Computed band gaps across crystals that contain oxygen

The following table gathers 14 crystals that contain oxygen, together with their band gaps as calculated at the PBE level in Quantum ESPRESSO. The mean atomic mass in the table is not a result of the calculations, since it follows directly from the chemical formula.

```json
[
  {"crystal": "Na3LiTa2Nb2O12 (Cm)", "mean atomic mass (u)": 41, "band gap (eV)": 3.666},
  {"crystal": "Ta3NbO10 (Amm2)", "mean atomic mass (u)": 57, "band gap (eV)": 2.708},
  {"crystal": "MgGa2O4 (R3m)", "mean atomic mass (u)": 33, "band gap (eV)": 2.371},
  {"crystal": "Sr2SnO4 (I4/mmm)", "mean atomic mass (u)": 51, "band gap (eV)": 2.558},
  {"crystal": "LuGaO3 (I4/mcm)", "mean atomic mass (u)": 59, "band gap (eV)": 3.659},
  {"crystal": "HfSn3S4O4 (Cmmm)", "mean atomic mass (u)": 61, "band gap (eV)": 0.000},
  {"crystal": "Sr3Ta2SnO9 (P4/mmm)", "mean atomic mass (u)": 59, "band gap (eV)": 0.000},
  {"crystal": "Li2TiMoO6 (Pmm2)", "mean atomic mass (u)": 25, "band gap (eV)": 1.226},
  {"crystal": "TiGe2SnO6 (P4/mmm)", "mean atomic mass (u)": 41, "band gap (eV)": 1.480},
  {"crystal": "NbCuWO6 (R3)", "mean atomic mass (u)": 48, "band gap (eV)": 0.705},
  {"crystal": "Zn4GaInO7 (P6_3/mmc)", "mean atomic mass (u)": 43, "band gap (eV)": 0.972},
  {"crystal": "KZrTiBiO6 (Cm)", "mean atomic mass (u)": 48, "band gap (eV)": 3.082},
  {"crystal": "LaAl2BiO6 (Imm2)", "mean atomic mass (u)": 50, "band gap (eV)": 2.920},
  {"crystal": "Ba2Hf2SO5 (I4/mmm)", "mean atomic mass (u)": 74, "band gap (eV)": 2.303}
]
```

Grouping the crystals gives the following means for the band gap: 1.010 eV for the 4 that contain tin, and 2.361 eV for the remainder. For this set of crystals, the mean atomic mass neither rises nor falls in any recognisable way with the band gap.